Calculated with WC in FLEUR, the minimum direct gaps of 8 crystals of space group P3m1 are collected in the table below. The crystal structures had been relaxed with LDA before these calculations. The column for mean atomic mass is derived from the formula alone.

| crystal | minimum direct gap (eV) | mean atomic mass (u) |
|---|---|---|
| In3AsP2 | 0.23 | 80.22 |
| Zn2TeSe | 0.50 | 84.33 |
| Ga5InN6 | 0.91 | 45.62 |
| CdPbTe2 | 1.34 | 143.70 |
| YScAlN3 | 1.36 | 33.81 |
| YGa5N6 | 1.76 | 43.46 |
| ScGa5N6 | 2.19 | 39.80 |
| Al2CS | 2.31 | 24.51 |

Of all entries, Al2CS has the largest minimum direct gap, at 2.31 eV, and In3AsP2 the smallest, at 0.23 eV. In most cases, the crystals whose mean atomic mass is higher have a smaller minimum direct gap. Not every pair follows this. For CdPbTe2, the mean atomic mass is higher than for In3AsP2 (143.70 u against 80.22 u), but the minimum direct gap is larger (1.34 eV against 0.23 eV).